## Mean nearest-neighbour distance, band gap and effective electron mass of crystals of space group C2

For 9 crystals of space group C2, the table gives the mean nearest-neighbour distance, band gap and effective electron mass as calculated with PBE. The calculations were run in VASP.

```
crystal        mean nearest-neighbour distance (Å)  band gap (eV)  electron mass (mₑ)
LaScNb2O8                                     1.96          3.293                 1.4
YScIn2N4                                      2.32          0.802                 0.1
SrCaZr2Nb4O16                                 1.95          3.167                 1.2
RbNaBi2O4                                     2.23          2.111                 0.6
AlGaN2O8                                      1.46          4.200                 0.6
Al2B3P5                                       2.07          1.031                 0.4
Zr6SiGeO16                                    1.93          4.003                 1.6
BiSbTe3                                       2.94          0.343                 0.3
Ga3In2N5                                      2.01          0.518                 0.1
```

There is a general tendency for the band gap to fall as the mean nearest-neighbour distance rises, though not in every case. This does not hold for RbNaBi2O4 and Ga3In2N5. Although RbNaBi2O4 has a larger mean nearest-neighbour distance, 2.23 Å against 2.01 Å, its band gap of 2.111 eV is larger than the 0.518 eV of Ga3In2N5. BiSbTe3 has the largest mean nearest-neighbour distance in the table, 2.94 Å, and AlGaN2O8 the smallest, 1.46 Å.

As a rule, PBE underestimates band gaps compared with measurements.